## Crystals of space group I4/mcm that contain oxygen: minimum direct gap and formation energy

Below are minimum direct gap and formation energy for 12 crystals of space group I4/mcm that contain oxygen. Every value comes from PBEsol calculations done in VASP 6.6.1.

| crystal | minimum direct gap (eV) | formation energy (eV/atom) |
|---|---|---|
| MnZnO3 | 0.2 | −1.455 |
| MgMnO3 | 0.4 | −2.039 |
| AlGaO3 | 0.5 | −2.116 |
| ZnSnO3 | 0.6 | −1.284 |
| ZrZnO3 | 0.6 | −2.274 |
| TiPb3O5 | 1.6 | −1.741 |
| GePb3O5 | 1.7 | −1.301 |
| CaSnO3 | 2.3 | −2.307 |
| Ba3TiO5 | 2.6 | −2.971 |
| BaZrO3 | 3.1 | −3.426 |
| LaScO3 | 3.2 | −3.592 |
| LaAlO3 | 3.6 | −3.454 |

Crystals with a larger minimum direct gap tend to have a lower formation energy, though not in every case. Not every pair follows the tendency. The minimum direct gap of GePb3O5 is larger than that of AlGaO3 (1.7 eV versus 0.5 eV), while its formation energy of −1.301 eV/atom is higher than the −2.116 eV/atom of AlGaO3. Also off the trend are ZnSnO3 and MgMnO3. The minimum direct gap of ZnSnO3 is larger (0.6 eV against 0.4 eV), while its formation energy is higher than that of MgMnO3 (−1.284 eV/atom against −2.039 eV/atom). The 3 crystals that contain zinc have a mean formation energy of −1.671 eV/atom, against −2.550 eV/atom for the rest. At the top of the range sits ZnSnO3, with a formation energy of −1.284 eV/atom. LaScO3 is at the bottom with −3.592 eV/atom.